### Table of density, mean nearest-neighbour distance and formation energy for crystals that contain antimony

The table below contains 11 crystals that contain antimony, together with their density, mean nearest-neighbour distance and formation energy as calculated in VASP 6.6.1 with revPBE+D3(BJ). The mean atomic masses are obtained from the formulas, not from the calculations.

| crystal | density (g/cm³) | mean atomic mass (u) | mean nearest-neighbour distance (Å) | formation energy (eV/atom) |
|---|---|---|---|---|
| Al2SbAs (R3m) | 4.09 | 63 | 2.500 | -0.142 |
| Al3Sb2As (Imm2) | 4.18 | 67 | 2.518 | -0.104 |
| In2SbAs (R3m) | 5.64 | 107 | 2.687 | -0.034 |
| Ga3Sb2As (Imm2) | 5.54 | 88 | 2.518 | -0.125 |
| Al2Ga3InSb6 (P3m1) | 5.20 | 92 | 2.658 | -0.024 |
| AlInSbP (Pmm2) | 4.60 | 74 | 2.505 | -0.094 |
| Ga2SbAs (R3m) | 5.47 | 84 | 2.501 | -0.144 |
| In2BSb3 (P-3m1) | 7.30 | 101 | 2.883 | 0.315 |
| In2AuSb3 (P-3m1) | 8.57 | 132 | 2.887 | -0.008 |
| In3Sb2As (Imm2) | 5.66 | 110 | 2.704 | -0.023 |
| Sb8Te10SeS (P-1) | 6.61 | 118 | 2.970 | -0.154 |

As a general tendency, the density is higher where the mean atomic mass is higher. An exception is found in In3Sb2As and In2BSb3: although the mean atomic mass of In3Sb2As is higher (110 u against 101 u), its density is lower than that of In2BSb3 (5.66 g/cm³ against 7.30 g/cm³). Density is the mean atomic mass divided by the volume per atom. The volume per atom is 32.412 Å³ for In3Sb2As and 22.969 Å³ for In2BSb3, so the atoms of In3Sb2As, though heavier, are spread over enough room to give it the lower density. The series Al2SbAs 4.09 g/cm³, Ga2SbAs 5.47 g/cm³, In2SbAs 5.64 g/cm³ exchanges one element for the next heavier member of its group. At each step, the density becomes larger. For the 4 crystals that contain aluminium, the density averages 4.52 g/cm³. The other crystals average 6.40 g/cm³. Of all crystals listed, In2AuSb3 has the highest density (8.57 g/cm³), while Al2SbAs has the lowest (4.09 g/cm³).